For 11 point defects in crystals that contain sulfur we computed the distance to the site's neighbours, substitution energy and change in volume per atom at the r2SCAN level in the unnamed code. The results are given in the following table.

```
crystal,crystal structure,defect,mean distance to neighbours (Å),substitution energy (eV),change in volume (%)
Mg3TeS2,P3m1,"Sb-doped, cell of 24 atoms",2.9981,3.877,2.530
Zn7TeSe2S4,R3m,"Bi-doped, cell of 42 atoms",2.8707,3.177,2.388
Zn5Se2S3,I-4m2,"Ga-doped, cell of 50 atoms",2.4569,1.809,0.984
Ga2Ag2TeS3,C2,"Pb-doped, cell of 32 atoms",2.7593,1.677,2.976
SnS2,Fd-3m,"Na-doped, cell of 24 atoms",3.0181,1.565,4.447
ZnHgSeS,Pmm2,"I-doped, cell of 32 atoms",2.9424,0.950,3.026
ThSiS,I4/mmm,"Cl-doped, cell of 30 atoms",2.9975,0.565,0.181
CdSbS2Br,C2/m,"Na-doped, cell of 30 atoms",2.8464,0.147,-0.259
TaAgS3,Cmcm,"Nb-doped, cell of 30 atoms",2.5721,0.009,0.045
GeS2,Fdd2,"Si-doped, cell of 36 atoms",2.1413,-1.018,-0.175
Ga2HgS4,I-4,"Zn-doped, cell of 35 atoms",2.3597,-1.425,-1.767
```

There is a tendency for a higher substitution energy to come with a larger change in volume per atom, with some exceptions. One exception is Sb-doped Mg3TeS2 compared with Na-doped SnS2: Sb-doped Mg3TeS2 has the higher substitution energy of the two (3.877 eV against 1.565 eV), yet its change in volume per atom is smaller (2.530 % against 4.447 %). Likewise, Bi-doped Zn7TeSe2S4 has a higher substitution energy than I-doped ZnHgSeS (3.177 eV vs. 0.950 eV) but a change in volume per atom that is smaller (2.388 % vs. 3.026 %). If we take only the 3 crystals that contain tellurium, the mean substitution energy is 2.910 eV. For the rest it is 0.325 eV. Looking at the substitution energy, Sb-doped Mg3TeS2 comes out on top with 3.877 eV, and Zn-doped Ga2HgS4 comes last with -1.425 eV. For the defects, we take the neutral charge state and measure energies against the pure elements as the source and sink of atoms.